## Crystals that contain oxygen compared by electronic permittivity and minimum direct gap

Calculations with PBEsol in Quantum ESPRESSO give the electronic permittivity and minimum direct gap shown here. The set holds 9 crystals that contain oxygen. All structures come from an earlier relaxation with PBE. The formula fixes the mean atomic mass. It is not an output of the calculations.

<table>
<tr><th>crystal</th><th>structure</th><th>mean atomic mass (u)</th><th>electronic relative permittivity</th><th>minimum direct gap (eV)</th></tr>
<tr><td>CaZrO3</td><td>cubic perovskite</td><td>35.86</td><td>4.7</td><td>3.6</td></tr>
<tr><td>ZrHfO4</td><td>I-4m2</td><td>55.62</td><td>4.3</td><td>4.2</td></tr>
<tr><td>SiGeO4</td><td>F-43m</td><td>27.45</td><td>2.2</td><td>4.1</td></tr>
<tr><td>Al2O3</td><td>R-3</td><td>20.39</td><td>3.2</td><td>5.6</td></tr>
<tr><td>HfSiO4</td><td>F-43m</td><td>45.10</td><td>2.2</td><td>4.9</td></tr>
<tr><td>HfO2</td><td>Pca2_1</td><td>70.16</td><td>5.0</td><td>4.6</td></tr>
<tr><td>SiO2</td><td>Fd-3m</td><td>20.03</td><td>2.1</td><td>5.5</td></tr>
<tr><td>ZrSiO4</td><td>I-4m2</td><td>30.55</td><td>4.2</td><td>3.4</td></tr>
<tr><td>Mg3ZnO4</td><td>P-43m</td><td>25.29</td><td>3.4</td><td>2.6</td></tr>
</table>

At the top of the range is HfO2, with the highest electronic permittivity: 5.0. At the bottom is SiO2, with 2.1. As a rule, a higher mean atomic mass goes with a higher electronic permittivity. Some crystals may not follow it. HfSiO4 goes against this. Its mean atomic mass is higher than that of Mg3ZnO4, 45.10 u against 25.29 u. Yet its electronic permittivity is lower: 2.2 against 3.4.